### Computed defect formation energy and gap between filled and empty levels for point defects in crystals that contain cadmium

Calculations with PBE in SIESTA supply the defect formation energy and gap between filled and empty levels of 7 point defects in crystals that contain cadmium, which the following table sets side by side.

\begin{tabular}{lrrrr}
\hline
crystal & crystal structure & defect & defect formation energy (eV) & gap between filled and empty levels (eV) \\
\hline
Zn5Cd2O7 & R3m & Zn vacancy (site 3 of 5), cell of 41 atoms & 5.699 & 0.00 \\
Mg3Zn2CdO6 & P3m1 & O vacancy (site 6 of 6), cell of 35 atoms & 4.804 & 0.37 \\
MgCdSeS & R3m & S vacancy, cell of 27 atoms & 3.178 & 1.74 \\
ZnCdO2 & Cm & O vacancy (site 4 of 6), cell of 35 atoms & 3.068 & 1.00 \\
ZnCd4Te3S2 & R3m & Cd vacancy (next to 1 S and 3 Te), cell of 29 atoms & 2.080 & 0.00 \\
ZrCdSb2 & P3m1 & Sb vacancy (8-fold site), cell of 35 atoms & 0.924 & 0.00 \\
HfCdO3 & R32 & Hf-on-Cd antisite, cell of 30 atoms & -3.316 & 0.17 \\
\hline
\end{tabular}

No crystal here has a defect formation energy above that of the Zn vacancy in Zn5Cd2O7, 5.699 eV, and none falls below that of the Hf-on-Cd antisite in HfCdO3, -3.316 eV. The defect formation energy and the gap between filled and empty levels show no clear relation in this table. Among the crystals, 4 contain zinc. Their mean defect formation energy is 3.913 eV, against 0.262 eV for all the others. These are neutral defects, with energies given for atoms exchanged with the pure elements.